We now look at 9 point defects in crystals that contain silicon. Their maximum gap near the Fermi level and maximum atomic spin moment, as given below, come from HSEsol calculations carried out in the unnamed plane-wave code. All structures had first been relaxed with PBE, and the calculations were then done on those structures.

| crystal | crystal structure | defect | max. gap near the Fermi level (eV) | max. spin moment of an atom (μB) |
|---|---|---|---|---|
| Si3Ge3N8 | Cc | Sb-doped, cell of 28 atoms | 1.54 | 0.15 |
| SiGeSnN4 | Pm | Ga-doped, cell of 28 atoms | 2.13 | 0.21 |
| Si3Ge2SnN8 | Pm | Al-doped, cell of 42 atoms | 3.04 | 0.23 |
| Mg2SiGeO6 | R3 | Mg vacancy (site 1 of 2), cell of 39 atoms | 5.08 | 0.30 |
| SiO2 | P6_322 | As-doped, cell of 36 atoms | 2.82 | 0.32 |
| Ce2SiSnO8 | I-4m2 | Cu interstitial, cell of 37 atoms | 1.45 | 0.48 |
| MgHfSi2O7 | C2 | B-doped, cell of 33 atoms | 4.35 | 0.49 |
| Ru2SiGe | P2_1 | Co-doped, cell of 32 atoms | 0.34 | 1.60 |
| Si3GeO8 | Immm | Fe-doped, cell of 36 atoms | 1.75 | 1.72 |

For the maximum atomic spin moment, the two extremes are Fe-doped Si3GeO8, at 1.72 μB, and Sb-doped Si3Ge3N8, at 0.15 μB. If we compare the maximum atomic spin moment with the maximum gap near the Fermi level, no consistent pattern appears for these crystals.